**Table: distance to the site's neighbours and change in volume per atom for point defects in crystals that contain iron**

This table lists the distance to the site's neighbours and change in volume per atom of 14 point defects in crystals that contain iron. All values were calculated with MACE-MPA-0 in MACE 0.3.16.

| crystal | crystal structure | defect | mean distance to neighbours (Å) | change in volume (%) |
|---|---|---|---|---|
| FeNi3 | Cu3Au type | 25% Mo | 2.54 | 2.60 |
| FeCoSi4 | R-3m | Zn-doped, cell of 24 atoms | 2.50 | 2.58 |
| FeAl2O4 | spinel | Ag-doped, cell of 28 atoms | 2.15 | 1.94 |
| FeCo4Ni | P3m1 | 25% Ga, +1% biaxial strain in the (0001) plane | 2.52 | 1.54 |
| Mn3Fe3Co2 | P-4m2 | 16.7% Ni | 2.47 | 0.79 |
| FePt3 | Cu3Au type | 12.5% Ru | 2.78 | 0.24 |
| Fe11Si5 | Pm-3m | Ni-doped, cell of 32 atoms | 2.44 | 0.13 |
| Fe3Ni13 | P-6m2 | Co-doped, cell of 48 atoms | 2.50 | 0.07 |
| CrFeRh2 | I4/mmm | 6.25% Ir | 2.65 | -0.02 |
| MnFe2Co | P2/m | 25% Ni | 2.48 | -0.05 |
| Fe3Ni5Pt4 | Pmmm | 12.5% Zn | 2.64 | -0.66 |
| InFe2Sb | P-6m2 | 11.1% P | 2.48 | -1.15 |
| ScFeBi2O6 | R3 | Cd-doped, cell of 30 atoms | 2.41 | -2.28 |
| In2FeS4 | spinel | 12.5% Co | 2.40 | -3.77 |

Which crystal has the largest change in volume per atom? It is FeNi3 with 25% Mo, at 2.60 %. The smallest belongs to In2FeS4 with 12.5% Co, at -3.77 %. Look at the distance to the site's neighbours and change in volume per atom columns side by side. No clear trend appears in this set. The distance to the site's neighbours of Zn-doped FeCoSi4 is 2.50 Å. That of InFe2Sb with 11.1% P is 2.48 Å, almost the same. The change in volume per atom values are 2.58 % and -1.15 %. These differ clearly.